The table lists the lattice parameter a, elastic constant C11 and elastic constant C44 of 14 crystals with the Heusler structure, calculated with PBEsol in CP2K 2026.2.

| crystal | a (Å) | C11 (GPa) | C44 (GPa) |
|---|---|---|---|
| KLi2Sb | 7.186 | 55.92 | 12.04 |
| LiPd2Pb | 6.483 | 91.09 | 32.32 |
| ZrCu2Ag | 6.249 | 163.99 | 72.36 |
| LiPd2Ge | 6.030 | 138.65 | 75.14 |
| Ni2AgSn | 6.148 | 160.11 | 79.59 |
| LiPd2Si | 5.890 | 181.44 | 85.30 |
| LiCo2Sn | 5.920 | 183.35 | 89.42 |
| LiCrRu2 | 5.774 | 335.71 | 91.31 |
| LiRu2W | 5.985 | 372.72 | 98.47 |
| V2FeW | 5.900 | 469.76 | 99.18 |
| TiGaNi2 | 5.815 | 219.45 | 106.36 |
| AlRu2Mo | 6.063 | 355.15 | 121.61 |
| AlFe2W | 5.794 | 306.07 | 143.25 |
| VAlFe2 | 5.653 | 439.23 | 146.07 |

Among the listed crystals, lattice parameter a is largest for KLi2Sb (7.186 Å) and smallest for VAlFe2 (5.653 Å). In most cases the lattice parameter a is smaller where the elastic constant C44 is higher. AlRu2Mo deviates from this trend: its elastic constant C44 (121.61 GPa) exceeds that of LiPd2Si (85.30 GPa), yet its lattice parameter a (6.063 Å) is larger than that of LiPd2Si (5.890 Å). Averaged over the 3 crystals that contain iron, the lattice parameter a is 5.782 Å. The other crystals average 6.140 Å.